Here we look at 15 films with (010) faces that contain sulfur. For each one, PBEsol calculations in VASP gave the mean nearest-neighbour distance, surface energy and band gap shown in the table.

```
crystal          crystal structure    film  mean nearest-neighbour distance (Å)  surface energy (J/m²)  band gap (eV)
GaInTeS2(010)                 Imm2  15.0 Å                                 2.40                   0.40          1.797
Sn2TeS(010)                     Cm   8.5 Å                                 2.72                   0.29          0.664
ZnNiS4(010)                 P2_1/c   5.7 Å                                 2.18                   0.33          0.000
BiSbTe2S(010)                   Pm  10.5 Å                                 2.72                   0.41          0.533
MgCd2S3(010)                  Imm2   6.1 Å                                 2.45                   0.48          2.234
AgS(010)                      C2/c   8.5 Å                                 2.47                   0.79          0.000
ZnHg2Te2S(010)                Imm2   6.6 Å                                 2.58                   0.26          0.541
CaCdS2O8(010)                 Amm2   3.5 Å                                 1.63                   0.35          3.200
Mg2SeS(010)                   Pmmn  21.3 Å                                 2.60                   0.44          1.879
MgCd3Se2S2(010)                 Cm  10.5 Å                                 2.49                   0.42          1.715
Pt3Se4S2(010)                 C2/m   3.7 Å                                 2.34                   0.69          0.000
AlGaS3(010)                     Cc   9.6 Å                                 2.23                   0.50          2.070
ZrS2(010)                   P2_1/c  12.7 Å                                 2.47                   1.06          0.715
Cu2SiSeS2(010)                Imm2   5.5 Å                                 2.17                   0.39          0.658
Pt6Te5S(010)                    Cm  11.7 Å                                 2.47                   1.03          0.000
```

The highest surface energy in the table belongs to ZrS2(010) (1.06 J/m²), the lowest to ZnHg2Te2S(010) (0.26 J/m²). In this table, band gap and surface energy show no clear relation.